Longitudinal speed of sound and elastic constant C33 computed for crystals of space group R3m that contain tellurium

The table lists longitudinal speed of sound and elastic constant C33 for 9 crystals of space group R3m that contain tellurium, calculated with PET-OMat-S in UPET.

\begin{tabular}{lrr}
\hline
crystal & longitudinal speed of sound (km/s) & C33 (GPa) \\
\hline
InAuTeSe & 2.7 & 52 \\
Zn2TeSe & 3.9 & 90 \\
HgZnTe2 & 3.0 & 70 \\
Hg5Te4Se & 2.6 & 61 \\
Cd2TeS & 3.4 & 71 \\
Hg2TeSe & 2.7 & 64 \\
Zn7Te5Se2 & 3.7 & 88 \\
Zn5Te4Se & 3.7 & 85 \\
Cd5Te4Se & 3.1 & 62 \\
\hline
\end{tabular}

Where the longitudinal speed of sound is higher, the elastic constant C33 is mostly higher as well. InAuTeSe is an exception: its longitudinal speed of sound is higher than that of Hg5Te4Se (2.7 km/s against 2.6 km/s), yet its elastic constant C33 is lower (52 GPa against 61 GPa). The elastic constant C33 is highest for Zn2TeSe (90 GPa) and lowest for InAuTeSe (52 GPa).